The following table gives band gap, electron affinity and ionisation energy for 10 films that contain indium. The values were obtained with r2SCAN+rVV10, as implemented in VASP 6.6.1. The geometries were taken from an earlier relaxation with r2SCAN.

| crystal | crystal structure | film | band gap (eV) | electron affinity (eV) | ionisation energy (eV) |
|---|---|---|---|---|---|
| GaIn2Sb3(010) | Imm2 | 6.8 Å | 0.2 | 4.497 | 4.70 |
| GaInAsN(11-20) | P3m1 | 7.5 Å | 0.8 | 4.506 | 5.31 |
| InAlSb2(11-20) | R3m | 11.2 Å | 0.8 | 4.118 | 4.95 |
| InAs(10-10) | wurtzite | 7.4 Å | 1.1 | 4.063 | 5.16 |
| InTlTe2(101) | I4/mcm | 10.9 Å | 1.1 | 3.975 | 5.09 |
| Sc4InN5(010) | Immm | 9.0 Å | 1.1 | 2.946 | 4.06 |
| In3As2P(100) | I-4m2 | 8.5 Å | 1.2 | 4.001 | 5.23 |
| In2AsP(11-20) | P3m1 | 6.3 Å | 1.4 | 4.180 | 5.58 |
| YScInN3(010) | Imm2 | 7.0 Å | 1.6 | 2.426 | 4.01 |
| KInS2(11-20) | R-3m | 7.8 Å | 2.9 | 2.556 | 5.48 |

Crystals with a larger band gap mostly have a smaller electron affinity. The tendency fails for In2AsP(11-20) and InTlTe2(101). Although In2AsP(11-20) has the larger band gap, 1.4 eV against 1.1 eV, its electron affinity of 4.180 eV is larger than the 3.975 eV of InTlTe2(101).